The table below lists the density, density of states near the Fermi level and Fermi velocity of 9 elemental crystals, all calculated with revPBE in Quantum ESPRESSO.

```
crystal  structure  density (g/cm³)  DOS within 0.2 eV of the Fermi level (states/eV per atom)  mean Fermi velocity (×10⁵ m/s)
Ti             fcc             4.47                                                        1.8                            3.26
Ti             bcc             4.51                                                        2.4                            2.86
Co             fcc             8.81                                                        1.2                            3.72
Ta             fcc            15.81                                                        1.2                            5.46
Ta             bcc            16.25                                                        1.4                            5.78
Au             bcc            17.86                                                        0.3                           13.66
W              bcc            18.76                                                        0.5                            7.81
Pt             fcc            20.56                                                        1.9                            3.99
Ir             fcc            21.84                                                        1.0                            7.61
```

The density ranges from 4.47 g/cm³ for Ti (fcc) up to 21.84 g/cm³ for Ir. In most of the table, the Fermi velocity grows with the density, so that a higher density tends to come with a higher Fermi velocity. Pt and Ta (bcc) go against this. Although Pt has the higher density of the two (20.56 g/cm³ and 16.25 g/cm³), its Fermi velocity of 3.99 ×10⁵ m/s is lower than the 5.78 ×10⁵ m/s of Ta (bcc).